**Computed maximum zone-centre phonon frequency without LO shift, Young's modulus and Poisson's ratio of selected crystals that contain hafnium**

For each of 9 crystals that contain hafnium, the table records the maximum zone-centre phonon frequency without LO shift, Young's modulus and Poisson's ratio as calculated with PET-OMat-S in UPET.

| crystal | structure | max. phonon at Γ, no LO shift (cm⁻¹) | Young's modulus (GPa) | Poisson's ratio |
|---|---|---|---|---|
| HfTi3AlN3 | P-6m2 | 578 | 312.38 | 0.22 |
| Hf2RuN3 | I4/mmm | 729 | 300.07 | 0.30 |
| Hf3VO8 | Pmmm | 749 | 283.42 | 0.32 |
| ZrHfCo4Si4 | Cmmm | 499 | 250.28 | 0.27 |
| ZrHfSi2 | Pmc2_1 | 388 | 220.63 | 0.24 |
| HfTi5Ge4 | P4/m | 297 | 208.67 | 0.22 |
| HfAlAu | half-Heusler | 246 | 131.55 | 0.33 |
| Hf2GaRh | Pmmm | 189 | 79.59 | 0.40 |
| ZrHfAlPt | F-43m | 236 | 15.68 | 0.48 |

- Of the crystals listed, Hf3VO8 has the highest maximum zone-centre phonon frequency without LO shift, at 749 cm⁻¹, and Hf2GaRh the lowest, at 189 cm⁻¹.
- A higher Young's modulus generally goes with a higher maximum zone-centre phonon frequency without LO shift in this table, with some exceptions.
- Compared with Hf3VO8, HfTi3AlN3 has the higher Young's modulus (312.38 GPa against 283.42 GPa) and yet the lower maximum zone-centre phonon frequency without LO shift (578 cm⁻¹ against 749 cm⁻¹).